## Surface energy and mean nearest-neighbour distance for a set of films that contain lithium

This table lists the surface energy and mean nearest-neighbour distance of 12 films that contain lithium. All values were calculated with PET-OMat-S in UPET.

```json
[
  {"crystal": "LiAlO2(11-20)", "crystal structure": "R-3m", "film": "4.2 Å", "surface energy (J/m²)": 2.12, "mean nearest-neighbour distance (Å)": 1.8649},
  {"crystal": "LiNbS2(11-20)", "crystal structure": "P6_3/mmc", "film": "5.1 Å", "surface energy (J/m²)": 1.24, "mean nearest-neighbour distance (Å)": 2.4202},
  {"crystal": "Li2CrF6(100)", "crystal structure": "P4_2/mnm", "film": "6.9 Å", "surface energy (J/m²)": 0.80, "mean nearest-neighbour distance (Å)": 1.8318},
  {"crystal": "Li2AgSn2(001)", "crystal structure": "I4_1/amd", "film": "5.0 Å", "surface energy (J/m²)": 0.76, "mean nearest-neighbour distance (Å)": 2.7555},
  {"crystal": "Li3LaBi2(10-10)", "crystal structure": "P-3m1", "film": "16.2 Å", "surface energy (J/m²)": 0.73, "mean nearest-neighbour distance (Å)": 2.8973},
  {"crystal": "LiAl(110)", "crystal structure": "Fd-3m", "film": "8.9 Å", "surface energy (J/m²)": 0.72, "mean nearest-neighbour distance (Å)": 2.7048},
  {"crystal": "LiMg(110)", "crystal structure": "CsCl type", "film": "14.5 Å", "surface energy (J/m²)": 0.61, "mean nearest-neighbour distance (Å)": 2.9354},
  {"crystal": "Li2AuSn(110)", "crystal structure": "F-43m", "film": "9.1 Å", "surface energy (J/m²)": 0.61, "mean nearest-neighbour distance (Å)": 2.7204},
  {"crystal": "LiMnAsO4(100)", "crystal structure": "I-4", "film": "5.0 Å", "surface energy (J/m²)": 0.54, "mean nearest-neighbour distance (Å)": 1.7852},
  {"crystal": "LiPb(110)", "crystal structure": "CsCl type", "film": "5.0 Å", "surface energy (J/m²)": 0.37, "mean nearest-neighbour distance (Å)": 3.0362},
  {"crystal": "LiAgF2(110)", "crystal structure": "I-42d", "film": "3.7 Å", "surface energy (J/m²)": 0.21, "mean nearest-neighbour distance (Å)": 1.9300},
  {"crystal": "NaLiCl2O8(010)", "crystal structure": "Amm2", "film": "6.8 Å", "surface energy (J/m²)": 0.10, "mean nearest-neighbour distance (Å)": 1.5748}
]
```

In this table the surface energy and the mean nearest-neighbour distance show no clear relation. LiAlO2(11-20) has the highest surface energy in the table, at 2.12 J/m². The lowest surface energy belongs to NaLiCl2O8(010), at 0.10 J/m².